Using CP2K with LDA, I obtained the density and band gap of 17 crystals of space group P1, listed in the table below. Unlike the other columns, the mean atomic mass was not calculated but obtained from the formula.

```
crystal,density (g/cm³),mean atomic mass (u),band gap (eV)
Al6GaBP8,2.7,31,1.232
Ga4In2SbAs3P2,5.3,76,0.215
Ga2In4As3P3,5.2,76,0.161
SiGe,4.5,50,0.000
Cd2GeSnAs4,5.7,89,0.000
Mo3Se2S4,5.9,64,0.715
TeSe5,5.9,87,0.215
Ga2In4Sb3AsP2,5.5,92,0.000
Na2ZnSnO4,5.6,37,1.548
GaAg2BSeS3,5.3,59,1.371
AlGa2InSb3P,5.2,85,0.000
GaIn3Te3Se,6.9,109,0.000
Si5C7,3.5,19,0.881
Al2GaInP4,3.6,45,1.165
Al3Ga2InN6,5.2,35,2.530
Si3Sn5,5.6,85,0.000
Ga2CuAgTe2SeS,5.8,85,0.188
```

The density and the mean atomic mass mostly rise together in this table: a higher density usually goes with a higher mean atomic mass. This does not hold for Mo3Se2S4 and Ga2In4Sb3AsP2. Although the density of Mo3Se2S4 is higher (5.9 g/cm³ compared with 5.5 g/cm³), its mean atomic mass of 64 u is lower than the 92 u of Ga2In4Sb3AsP2. I attribute the lower density of Ga2In4Sb3AsP2 to the space its atoms occupy. Its volume per atom is 27.5 Å³, while that of Mo3Se2S4 is 17.8 Å³, and this difference more than offsets the higher mean atomic mass of Ga2In4Sb3AsP2. LDA usually gives volumes slightly smaller than measured, and so densities slightly too high.